# Calculated substitution energy and change in volume per atom for tungsten-doped crystals

Here are calculated values for 11 tungsten-doped crystals, covering substitution energy and change in volume per atom, obtained with PET-OMAD-S using UPET 0.3.1.

| crystal | crystal structure | defect | substitution energy (eV) | change in volume (%) |
|---|---|---|---|---|
| Ti5Si3 | P6_3/mcm | W-doped, cell of 32 atoms | 0.59 | -0.19 |
| NbMo3N4 | P-6m2 | W-doped, cell of 32 atoms | 1.39 | -0.29 |
| Ti2AlN | P6_3/mmc | W-doped, cell of 32 atoms | 1.94 | -0.35 |
| Nb6AsP5 | C2 | W-doped, cell of 60 atoms | 1.11 | -0.35 |
| TaNbC2 | P-6m2 | W-doped, cell of 32 atoms | 1.24 | -0.52 |
| TaNbSi4 | P2 | W-doped, cell of 36 atoms | 0.86 | -0.70 |
| Zr2NbC2N | P-3m1 | W-doped, cell of 24 atoms | 1.33 | -0.78 |
| Hf5Sb4 | P6_3/mcm | W-doped, cell of 36 atoms | 2.36 | -0.78 |
| Zr2SeC | R-3m | W-doped, cell of 28 atoms | 2.76 | -1.31 |
| ZrTi3Si4 | Pm | W-doped, cell of 32 atoms | 1.74 | -1.76 |
| ZrB2 | P6/mmm | W-doped, cell of 24 atoms | 2.38 | -2.35 |

The substitution energy and the change in volume per atom broadly run against each other here: where the first is higher, the second is usually smaller. The trend breaks for W-doped NbMo3N4 relative to W-doped TaNbSi4, where a higher substitution energy (1.39 eV rather than 0.86 eV) comes with a change in volume per atom that is larger, namely -0.29 % rather than -0.70 %. Despite a very similar substitution energy, 2.36 eV and 2.38 eV, the change in volume per atom of W-doped Hf5Sb4 (-0.78 %) is clearly different from that of W-doped ZrB2 (-2.35 %).

For all of these, the defects are neutral and the energies are referenced to atoms exchanged with the pure elements.